Volume per atom and minimum direct gap across crystals of space group Cm that contain arsenic

Below are calculated volume per atom and minimum direct gap for 15 crystals of space group Cm that contain arsenic. Method: PBE, program: GPAW.

```
crystal      volume per atom (Å³)  minimum direct gap (eV)
Ge2As2Te4S                  28.72                     0.18
AlGa3InAs5                  24.90                     0.18
AlGa7As8                    23.93                     0.31
Ga5BAs6                     22.02                     0.33
AlGa2SbAs2                  25.75                     0.35
Al3GaB2As6                  20.11                     0.35
AlGaSbAs                    26.70                     0.36
Al2GaIn2As5                 25.80                     0.38
Al3Ga3SbAs5                 24.77                     0.40
AlGa2As3                    23.85                     0.53
AlIn4AsP4                   25.65                     0.60
Al8Sb3As5                   25.91                     0.67
Al6Sb2As3P                  25.10                     0.98
Al5GaAs6                    23.65                     1.12
Al4InAs2P3                  22.87                     1.44
```

Within this table, knowing the minimum direct gap doesn't help much in guessing the volume per atom. The volume per atom runs from 20.11 Å³ for Al3GaB2As6 up to 28.72 Å³ for Ge2As2Te4S.